### Crystals of three elements and their calculated Debye temperature and maximum zone-centre phonon frequency without LO shift

For 19 crystals of three elements, the Debye temperature and maximum zone-centre phonon frequency without LO shift given here were obtained from RPBE calculations carried out with SIESTA 5.4.2.

```
crystal          structure  elastic Debye temperature (K)  max. phonon at Γ, no LO shift (cm⁻¹)
PdPtBr8               Imm2                            111                                 221.0
NbGe2Sn              P-4m2                            122                                 251.3
NaAuHg               P-6m2                            134                                 166.0
NaLiHg               P-6m2                            145                                 281.6
CaPdBr6                R-3                            147                                 210.1
Hg4TeS3              P-4m2                            163                                 264.2
PdPtCl8               Imm2                            166                                 335.6
LiLa2Rh2            P4/mbm                            177                                 301.8
Ge2SnPb              P-4m2                            197                                 196.1
CaLiZn2              F-43m                            239                                 327.3
In3AsP2               Imm2                            265                                 302.0
HfNbCl6              Fm-3m                            295                                 366.9
TiNbCl6              Fm-3m                            344                                 353.8
TaWMo2                P2/m                            368                                 231.3
NiPtRu2             P4/mmm                            412                                 207.7
ScInO3                 R32                            487                                 574.5
LaSc3O6                 R3                            530                                 623.6
SrTiO3    cubic perovskite                            653                                 494.4
TiMoN2               P-3m1                            817                                 575.2
```

The Debye temperature is highest for TiMoN2, at 817 K, and lowest for PdPtBr8, at 111 K. The Debye temperature and the maximum zone-centre phonon frequency without LO shift tend to rise together: where the Debye temperature is higher, the maximum zone-centre phonon frequency without LO shift is mostly higher too. This is not without exceptions. NiPtRu2, whose Debye temperature of 412 K is higher than that of PdPtCl8 (166 K), has a maximum zone-centre phonon frequency without LO shift of 207.7 cm⁻¹, which is lower than the 335.6 cm⁻¹ of PdPtCl8.